Computed values for point defects in crystals that contain aluminium: maximum atomic spin moment and maximum gap near the Fermi level

Calculations with HSE06 in the unnamed plane-wave code give the maximum atomic spin moment and maximum gap near the Fermi level for each of the 12 point defects in crystals that contain aluminium in the table. The geometry of each crystal was taken from a previous relaxation with PBE.

```
crystal    crystal structure                                      defect  max. spin moment of an atom (μB)  max. gap near the Fermi level (eV)
AlN                 P6_3/mmc                 N vacancy, cell of 47 atoms                             0.029                                 2.9
GaAlN2                    Cm           Ga interstitial, cell of 49 atoms                             0.070                                 1.5
ScAlIn2N4              P-42m                                    6.25% Cd                             0.155                                 1.6
AlGaAsP           I2_12_12_1                  Ge-doped, cell of 32 atoms                             0.169                                 1.5
Al2S3                     Cc                   I-doped, cell of 30 atoms                             0.189                                 2.4
GaAlP2                Pmn2_1                Ga vacancy, cell of 31 atoms                             0.320                                 1.2
ScAlO3                   R32                   P-doped, cell of 40 atoms                             0.340                                 2.0
ScAl3O6                   R3  Al vacancy (site 2 of 3), cell of 39 atoms                             0.531                                 5.7
Al4Bi2O9                Pbam  Al vacancy (6-fold site), cell of 29 atoms                             0.551                                 2.1
TaAlN2O                   Cc                Al vacancy, cell of 39 atoms                             0.584                                 1.8
ScAlN2                Pmn2_1                Sc vacancy, cell of 31 atoms                             0.588                                 1.7
Cr4AlCuS8              F-43m                  Mn-doped, cell of 28 atoms                             3.755                                 0.4
```

Comparing the maximum gap near the Fermi level with the maximum atomic spin moment, no clear pattern appears in these data.